### A table of elastic constant C12, mean nearest-neighbour distance and longitudinal speed of sound for crystals of space group P3m1

Below you will find 11 crystals of space group P3m1. Their elastic constant C12, mean nearest-neighbour distance and longitudinal speed of sound were calculated with PET-MAD-S 1.6, and UPET was the program used.

```json
[
  {"crystal": "HgPbBi2", "C12 (GPa)": 35, "mean nearest-neighbour distance (Å)": 2.940, "longitudinal speed of sound (km/s)": 2.2},
  {"crystal": "Cd3HgTe2Se2", "C12 (GPa)": 35, "mean nearest-neighbour distance (Å)": 2.715, "longitudinal speed of sound (km/s)": 3.1},
  {"crystal": "Zn3Cd3Te5Se", "C12 (GPa)": 31, "mean nearest-neighbour distance (Å)": 2.676, "longitudinal speed of sound (km/s)": 3.4},
  {"crystal": "Al3Ga3Sb5P", "C12 (GPa)": 34, "mean nearest-neighbour distance (Å)": 2.585, "longitudinal speed of sound (km/s)": 4.6},
  {"crystal": "ZnHgTeSe", "C12 (GPa)": 36, "mean nearest-neighbour distance (Å)": 2.562, "longitudinal speed of sound (km/s)": 3.3},
  {"crystal": "Zn3HgTe2Se2", "C12 (GPa)": 34, "mean nearest-neighbour distance (Å)": 2.556, "longitudinal speed of sound (km/s)": 3.5},
  {"crystal": "Cu4TeSeS2", "C12 (GPa)": 67, "mean nearest-neighbour distance (Å)": 2.279, "longitudinal speed of sound (km/s)": 4.2},
  {"crystal": "Zr3WMo2N6", "C12 (GPa)": 153, "mean nearest-neighbour distance (Å)": 2.232, "longitudinal speed of sound (km/s)": 7.1},
  {"crystal": "Ga2CS", "C12 (GPa)": 63, "mean nearest-neighbour distance (Å)": 2.066, "longitudinal speed of sound (km/s)": 6.0},
  {"crystal": "Si7SnC8", "C12 (GPa)": 102, "mean nearest-neighbour distance (Å)": 1.897, "longitudinal speed of sound (km/s)": 10.2},
  {"crystal": "AlGaBN3", "C12 (GPa)": 194, "mean nearest-neighbour distance (Å)": 1.732, "longitudinal speed of sound (km/s)": 9.0}
]
```

Next, compare elastic constant C12 and mean nearest-neighbour distance. In this table, a higher elastic constant C12 usually goes along with a smaller mean nearest-neighbour distance. Not every pair follows it. Compare HgPbBi2 and Zn3Cd3Te5Se: the elastic constant C12 of HgPbBi2 is 35 GPa, that of Zn3Cd3Te5Se is 31 GPa, but for the mean nearest-neighbour distance we find 2.940 Å for HgPbBi2 and 2.676 Å for Zn3Cd3Te5Se, so the mean nearest-neighbour distance of HgPbBi2 is larger.